For this table we calculated the net spin moment per atom and volume per atom of 10 crystals that contain oxygen, using PBE+U as implemented in VASP 6.6.1.

| crystal | structure | net moment per atom (μB) | volume per atom (Å³) |
|---|---|---|---|
| Cs2K2Fe3O6 | C2/m | 0.0 | 21.0 |
| ZnCr2Co3O8 | C2 | 0.0 | 10.7 |
| MnIn3Fe2O9 | Cmcm | 0.0 | 12.2 |
| NaNiAsO4 | R-3 | 0.0 | 13.9 |
| Li4TiVO6 | C2/c | 0.1 | 9.0 |
| ZnNiGe2O6 | C2/c | 0.2 | 11.5 |
| LaNiGe2O7 | Cmme | 0.3 | 12.6 |
| CsCaMnO3 | Cmce | 0.7 | 17.3 |
| Mn8AgO13 | R-3 | 1.4 | 11.5 |
| Eu2FeO3 | C2/c | 3.0 | 15.7 |

If you compare volume per atom with net spin moment per atom row by row, no consistent trend shows up.